We calculated the band gap, mean nearest-neighbour distance and density of 18 crystals that contain hafnium with revPBE in GPAW 26.7.0, and the table collects the results. The mean atomic mass is not a result of the calculations. It follows from the formula.

| crystal | band gap (eV) | mean atomic mass (u) | mean nearest-neighbour distance (Å) | density (g/cm³) |
|---|---|---|---|---|
| Hf2Pd (I4/mmm) | 0.000 | 154.5 | 2.91 | 12.9 |
| HfTiO4 (I-4m2) | 2.204 | 48.4 | 2.01 | 6.1 |
| Hf6AlSiC4 (P-6m2) | 0.000 | 97.8 | 2.39 | 10.6 |
| HfSiO4 (F-43m) | 4.895 | 45.1 | 1.70 | 3.1 |
| ZrHfO4 (P-4m2) | 4.259 | 55.6 | 2.08 | 8.0 |
| HfO2 (fluorite) | 3.806 | 70.2 | 2.22 | 10.4 |
| HfSiO4 (I4_1/amd) | 5.218 | 45.1 | 1.74 | 6.6 |
| BaHfAl2O6 (P4/mmm) | 2.071 | 46.6 | 2.03 | 7.0 |
| SrHfAl2O6 (P4/mmm) | 2.165 | 41.6 | 2.01 | 6.6 |
| HfWC (P3m1) | 0.000 | 124.8 | 2.20 | 14.4 |
| HfO2 (rutile) | 3.877 | 70.2 | 2.12 | 8.9 |
| HfSnO4 (P-4m2) | 1.759 | 60.2 | 2.06 | 8.4 |
| CaHfAl2O6 (P4/mmm) | 2.200 | 36.9 | 2.00 | 6.0 |
| HfO2 (I4_1/amd) | 4.383 | 70.2 | 2.09 | 8.0 |
| HfAl2PbO6 (P4/mmm) | 2.207 | 53.6 | 2.01 | 8.3 |
| HfSe2 (P4_2/nmc) | 0.244 | 112.1 | 2.69 | 7.7 |
| HfSiO4 (Cmmm) | 1.814 | 45.1 | 1.88 | 7.0 |
| Hf3SiO8 (Cmmm) | 2.748 | 57.6 | 1.95 | 8.1 |

HfWC has the highest density in the table, 14.4 g/cm³, and HfSiO4 (F-43m) the lowest, 3.1 g/cm³. The density and the mean atomic mass tend to rise together: a higher density usually means a higher mean atomic mass.

For HfSnO4 and HfSe2, the density is 8.4 g/cm³ and 7.7 g/cm³, and the mean atomic mass is 60.2 u and 112.1 u. Here the crystal with the higher density has the lower mean atomic mass, against the tendency. More room per atom makes HfSe2 less dense than HfSnO4. The volume per atom is 24.340 Å³ for HfSe2 and 11.878 Å³ for HfSnO4, and this more than offsets the higher mean atomic mass of HfSe2. Replacing one element by the next one down its group raises the density each time: CaHfAl2O6 6.0 g/cm³, SrHfAl2O6 6.6 g/cm³, BaHfAl2O6 7.0 g/cm³. Averaged over the 14 crystals that contain oxygen, the density is 7.3 g/cm³. For the remaining crystals the mean is 11.4 g/cm³.

revPBE usually gives volumes slightly larger than measured, and so densities slightly too low.